Table of volume per atom and minimum optical phonon frequency for elemental crystals

For this part of the report, 8 elemental crystals were calculated with MACE-MPA-0 in MACE 0.3.16, and their volume per atom and minimum optical phonon frequency are given in the table.

| crystal | volume per atom (Å³) | min. optical phonon at Γ (cm⁻¹) |
|---|---|---|
| Co (P6_3/mmc) | 10.887 | 98.93 |
| Mn (hcp) | 10.996 | 132.28 |
| Ru (P6_3/mmc) | 13.951 | 104.03 |
| Rh (P6_3/mmc) | 14.113 | 94.00 |
| Mo (hcp) | 16.198 | −64.85 |
| W (hcp) | 16.625 | −50.80 |
| Au (R-3m) | 18.090 | 34.84 |
| Zr (hcp) | 23.467 | 63.62 |

Crystals with a higher minimum optical phonon frequency tended to have a smaller volume per atom. The trend was broken by Zr and Mo: although the minimum optical phonon frequency of Zr (63.62 cm⁻¹) was higher than that of Mo (−64.85 cm⁻¹), its volume per atom (23.467 Å³) was larger than that of Mo (16.198 Å³). The highest minimum optical phonon frequency in the table was found for Mn, at 132.28 cm⁻¹, while the lowest minimum optical phonon frequency was that of Mo, at −64.85 cm⁻¹. When the phonon calculation gave an imaginary frequency, we wrote it in the table as a negative value. This indicated that the structure was not stable in the form we used.